# Calculated band gaps for crystals of space group P2

This table covers 7 crystals of space group P2. Its columns give the band gaps. The numbers come from PBEsol calculations run in Quantum ESPRESSO. Before these calculations, the structures were relaxed. The method used for that step was PBE. The mean atomic mass was not computed by the program. It is simply worked out from the formula.

| crystal | band gap (eV) | mean atomic mass (u) |
|---|---|---|
| TiSiGe | 0.000 | 49.5 |
| LiAlW2O8 | 3.018 | 44.1 |
| Co2WMoO8 | 0.000 | 43.8 |
| ZrHfTiGeO8 | 3.050 | 43.2 |
| GePbCO6 | 0.893 | 43.1 |
| HfSi3O8 | 4.709 | 32.6 |
| ZrSiGeO6 | 4.467 | 32.0 |

Now compare the band gap with the mean atomic mass. Crystals with a larger band gap mostly have a lower mean atomic mass. This is a tendency, not a strict rule. The trend has exceptions, and LiAlW2O8 and Co2WMoO8 are one example. LiAlW2O8 has a larger band gap than Co2WMoO8 (3.018 eV versus 0.000 eV). Still, the mean atomic mass of LiAlW2O8 is higher (44.1 u versus 43.8 u).